Table of density of states near the Fermi level and defect formation energy for hydrogen interstitials in crystals that contain germanium

Here are 8 hydrogen interstitials in crystals that contain germanium. For each one we give the density of states near the Fermi level and defect formation energy, calculated with PBEsol in VASP 6.6.1.

\begin{tabular}{lrrrr}
\hline
crystal & crystal structure & defect & DOS within 0.4 eV of the Fermi level (states/eV per atom) & defect formation energy (eV) \\
\hline
YTiGe & P4/nmm & H interstitial, cell of 25 atoms & 1.0 & -0.9 \\
Ti5Ge3 & P6\_3/mcm & H interstitial, cell of 33 atoms & 0.8 & -0.7 \\
Ni8Ge & I4/mmm & H interstitial, cell of 28 atoms & 1.4 & -0.3 \\
MoSiGe & Pnma & H interstitial, cell of 25 atoms & 0.1 & 0.6 \\
VGe3 & Pm-3n & H interstitial, cell of 33 atoms & 0.6 & 0.7 \\
HfGe2 & Cmcm & H interstitial, cell of 31 atoms & 0.3 & 1.0 \\
WGe2 & I4/mmm & H interstitial, cell of 28 atoms & 0.3 & 1.0 \\
W2Si3Ge & Cmmm & H interstitial, cell of 25 atoms & 0.2 & 1.2 \\
\hline
\end{tabular}

The highest defect formation energy belongs to the H interstitial in W2Si3Ge (1.2 eV). The lowest defect formation energy belongs to the H interstitial in YTiGe (−0.9 eV). Compare the defect formation energy with the density of states near the Fermi level. On the whole, a higher defect formation energy comes with a lower density of states near the Fermi level. Take the H interstitial in HfGe2 and the H interstitial in MoSiGe. The defect formation energy of the H interstitial in HfGe2 is higher, 1.0 eV against 0.6 eV. But its density of states near the Fermi level is higher, 0.3 states/eV per atom against 0.1 states/eV per atom. The defect energies are for neutral defects, with atoms exchanged with the pure elements.